### Formation energy and volume per atom across a set of crystals of space group I4/mmm

The values in this table were calculated, not taken from elsewhere: formation energy and volume per atom for 10 crystals of space group I4/mmm, from SevenNet-0 runs in SevenNet. The mean atomic mass was not a result of the calculations but followed from the formula.

| crystal | formation energy (eV/atom) | volume per atom (Å³) | mean atomic mass (u) |
|---|---|---|---|
| Ni3Cu | 0.022 | 11.026 | 60 |
| CuAgSn | -0.001 | 18.985 | 97 |
| SrZn2Ge2 | -0.389 | 21.073 | 73 |
| CeAl2Ga2 | -0.442 | 19.773 | 67 |
| LaNi2B2C | -0.478 | 11.793 | 48 |
| HfTi2Si2 | -0.738 | 16.640 | 66 |
| La2Bi | -0.760 | 34.455 | 162 |
| SrFe2P2 | -0.882 | 16.645 | 52 |
| Nb4CrN5 | -0.888 | 10.762 | 49 |
| Sr3Ru2O7 | -1.974 | 13.558 | 48 |

In terms of volume per atom, La2Bi was at the top with 34.455 Å³ and Nb4CrN5 at the bottom with 10.762 Å³. There was a general tendency for a larger volume per atom to go with a higher mean atomic mass. One exception was Sr3Ru2O7: its volume per atom was larger than that of Ni3Cu (13.558 Å³ against 11.026 Å³), yet its mean atomic mass was lower (48 u against 60 u).